### Point defects in crystals that contain phosphorus: distance to the site's neighbours and change in volume per atom

The distance to the site's neighbours and change in volume per atom below were calculated for 9 point defects in crystals that contain phosphorus with PBEsol, using the unnamed plane-wave code.

```
crystal,crystal structure,defect,mean distance to neighbours (Å),change in volume (%)
Al2In2PN3,Cm,"C-doped, cell of 32 atoms",1.9554,0.45
AlIn5As2P4,Cm,"N-doped, cell of 36 atoms",2.1798,-2.89
ZnSnP2,I-42d,"Pd-doped, cell of 32 atoms",2.3172,-2.21
MoP,WC type,"Cu-doped, cell of 36 atoms",2.4470,0.05
AlGa2In2P5,Cm,"Mg-doped, cell of 30 atoms",2.4948,-0.46
In4PN3,P-43m,"S-doped, cell of 32 atoms",2.4966,0.03
Ga5In2P7,Imm2,20% Hg,2.5002,2.59
Al4As3P,P-43m,16.7% Sn,2.5813,3.53
Al4Ga2Sb3As2P,Pm,"Sn-doped, cell of 24 atoms",2.7125,2.40
```

The largest distance to the site's neighbours belongs to Sn-doped Al4Ga2Sb3As2P at 2.7125 Å, the smallest distance to the site's neighbours to C-doped Al2In2PN3 at 1.9554 Å. Where the distance to the site's neighbours is larger, the change in volume per atom is usually larger too. Mg-doped AlGa2In2P5 goes against this: its distance to the site's neighbours is larger than that of C-doped Al2In2PN3 (2.4948 Å against 1.9554 Å), yet its change in volume per atom is smaller (-0.46 % against 0.45 %). Of the crystals, 3 contain gallium. Their mean distance to the site's neighbours is 2.5692 Å, against 2.3296 Å for the others. With 2.4948 Å and 2.5002 Å, Mg-doped AlGa2In2P5 and Ga5In2P7 with 20% Hg are close in distance to the site's neighbours, while their change in volume per atom is clearly apart (-0.46 % and 2.59 %).